Values of formation energy, degree of spin polarisation near the Fermi level and volume per atom were calculated for 9 crystals that contain iron using PBEsol in the unnamed code and are tabulated here. No calculation is needed for the mean atomic mass, which is fixed by the formula.

\begin{tabular}{lrrrrr}
\hline
crystal & structure & formation energy (eV/atom) & degree of spin polarisation (\%) & volume per atom (Å³) & mean atomic mass (u) \\
\hline
MnFeCo4Ni2 & P3m1 & 0.02 & 27.8 & 10.4 & 57.99 \\
MnFe5Co4 & P4/mmm & 0.01 & 20.9 & 10.9 & 56.99 \\
FeIr3 & Cu3Au type & -0.02 & 2.3 & 13.1 & 158.13 \\
Fe6Ge2C & P-62m & -0.08 & 59.3 & 10.7 & 54.70 \\
Mg3Fe3As4 & P-43m & -0.11 & 37.0 & 18.1 & 54.01 \\
HoFe2Sn2 & I4/mmm & -0.13 & 58.4 & 19.7 & 102.81 \\
FeCoB2 & I-4m2 & -0.45 & 43.9 & 7.7 & 34.10 \\
In2FeF4 & I4/mmm & -1.63 & 97.1 & 16.4 & 51.64 \\
Sr3Fe2O5 & Immm & -2.18 & 69.7 & 13.4 & 45.45 \\
\hline
\end{tabular}

Across the table, In2FeF4 is at the top end of the degree of spin polarisation near the Fermi level range with 97.1 %, and FeIr3 is at the bottom end with 2.3 %. In general, a higher degree of spin polarisation near the Fermi level goes with a lower formation energy in this table. Compare MnFeCo4Ni2 and FeIr3: the degree of spin polarisation near the Fermi level is 27.8 % for MnFeCo4Ni2 and 2.3 % for FeIr3, so MnFeCo4Ni2 has the higher degree of spin polarisation near the Fermi level. Its formation energy is nevertheless higher, at 0.02 eV/atom against −0.02 eV/atom. The tendency also fails for Fe6Ge2C relative to FeCoB2. The degree of spin polarisation near the Fermi level of Fe6Ge2C is higher (59.3 % compared with 43.9 %), whereas its formation energy is higher, with −0.08 eV/atom compared with −0.45 eV/atom.